For 13 point defects in crystals that contain manganese, the table gives the density of states near the Fermi level and maximum atomic spin moment as calculated with LDA in CP2K. The structures entering these calculations are those obtained earlier by relaxation with PBEsol.

| crystal | crystal structure | defect | DOS within 0.4 eV of the Fermi level (states/eV per atom) | max. spin moment of an atom (μB) |
|---|---|---|---|---|
| Mn3Ge | Cu3Au type | 25% Si | 1.10 | 1.8 |
| Na2Mn2AsP | P4mm | O-doped, cell of 24 atoms | 0.57 | 2.3 |
| MnB2 | P6/mmm | B interstitial, cell of 25 atoms | 0.34 | 2.4 |
| Na2Mn2SbAs | P4mm | Ge-doped, cell of 24 atoms | 0.66 | 2.5 |
| Mn2Co2N | Cmmm | C-doped, cell of 25 atoms | 0.83 | 2.5 |
| Mg2MnB6 | C2/m | H interstitial, cell of 28 atoms | 0.28 | 2.8 |
| MnO2 | rutile | O vacancy, cell of 23 atoms | 0.32 | 3.2 |
| MnFeNi6 | Fm-3m | Zn-doped, cell of 32 atoms | 0.85 | 3.3 |
| Mn2CoNiSb2 | R3m | Pb-doped, cell of 24 atoms | 0.49 | 3.7 |
| MnNiSb | half-Heusler | 25% Ge | 0.31 | 3.9 |
| MnTe | NiAs type | C interstitial, cell of 33 atoms | 0.83 | 4.0 |
| Mn2SO | R-3m | O vacancy, cell of 27 atoms | 0.59 | 4.2 |
| MnCuSb | I-4m2 | Cd-doped, cell of 24 atoms | 0.37 | 4.2 |

The highest density of states near the Fermi level in the table belongs to Mn3Ge with 25% Si, the lowest density of states near the Fermi level to the H interstitial in Mg2MnB6. Between maximum atomic spin moment and density of states near the Fermi level, the values in the table reveal no clear connection.